Calculated defect formation energy, outward shift of the neighbours and maximum shift of a host atom of point defects in crystals that contain cobalt

Listed below are 8 point defects in crystals that contain cobalt and their defect formation energy, outward shift of the neighbours and maximum shift of a host atom, each computed in SevenNet 0.13.0 with SevenNet-0.

| crystal | crystal structure | defect | defect formation energy (eV) | mean outward shift of neighbours (Å) | max. shift of a host atom (Å) |
|---|---|---|---|---|---|
| CoNi3Si8 | I4/mmm | Si vacancy, cell of 23 atoms | 0.572 | 0.13 | 0.24 |
| V2CoNiSi2 | P-4m2 | Si-on-Ni antisite, cell of 24 atoms | 0.767 | 0.07 | 0.09 |
| AlCoCu | P3m1 | Co vacancy, cell of 26 atoms | 1.259 | 0.01 | 0.07 |
| HfCoNiSi2 | C2/m | Hf vacancy, cell of 29 atoms | 3.358 | 0.01 | 0.09 |
| Ti2MnCo | Heusler | Mn-on-Co antisite, cell of 32 atoms | 0.160 | 0.01 | 0.01 |
| Ta4Co3 | P6/mmm | Ta vacancy (15-fold site), cell of 27 atoms | 3.186 | 0.00 | 0.09 |
| CoSi2 | fluorite | Co vacancy, cell of 23 atoms | 0.485 | -0.03 | 0.03 |
| HfAl8Co4 | I4/mmm | Co-on-Al antisite (next to 6 Al and 4 Co), cell of 26 atoms | 0.427 | -0.05 | 0.17 |

The maximum shifts of a host atom range from 0.01 Å for the Mn-on-Co antisite in Ti2MnCo to 0.24 Å for the Si vacancy in CoNi3Si8. When the maximum shift of a host atom is compared with the defect formation energy across the table, no systematic trend emerges. Separating the 3 crystals that contain nickel from the others gives mean maximum shifts of a host atom of 0.14 Å and 0.07 Å, respectively.

Energies are given for neutral defects, with the pure elements as reference for the exchanged atoms.